# Point defects in crystals that contain sodium: gap between filled and empty levels and substitution energy

Calculated with PBEsol in Quantum ESPRESSO, the gap between filled and empty levels and substitution energy of 8 point defects in crystals that contain sodium are summarized in the following table.

| crystal | crystal structure | defect | gap between filled and empty levels (eV) | substitution energy (eV) |
|---|---|---|---|---|
| NaCaSiHO4 | P2_1 | Li-doped, cell of 32 atoms | 4.672 | −0.3 |
| NaLiCrO4 | Cmcm | Ta-doped, cell of 28 atoms | 0.000 | −0.1 |
| NaLiTa2O6 | R3 | W-doped, cell of 40 atoms | 0.000 | 3.2 |
| Na3Sb | Cmcm | Bi-doped, −1.2% biaxial strain in the (11-20) plane, cell of 32 atoms | 0.361 | 0.2 |
| NaCrS2 | R-3m | Cl-doped, −3% biaxial strain in the (0001) plane, cell of 28 atoms | 0.000 | 0.3 |
| Na2LiSbO4 | P-6m2 | In-doped, −1% biaxial strain in the (0001) plane, cell of 32 atoms | 0.078 | −0.8 |
| NaHF2 | I4/mcm | Mg-doped, cell of 32 atoms | 0.000 | 2.3 |
| NaF | rock salt | Li-doped, cell of 32 atoms | 6.182 | −0.2 |

Across the table, gap between filled and empty levels and substitution energy broadly move in opposite directions. For Li-doped NaF and In-doped Na2LiSbO4, the trend does not hold: the gap between filled and empty levels is 6.182 eV for Li-doped NaF and 0.078 eV for In-doped Na2LiSbO4, whereas the substitution energy is −0.2 eV and −0.8 eV, respectively, so the substitution energy of Li-doped NaF is higher.

Here, the defects carry no charge, and the energies refer to exchange of atoms with the pure elements.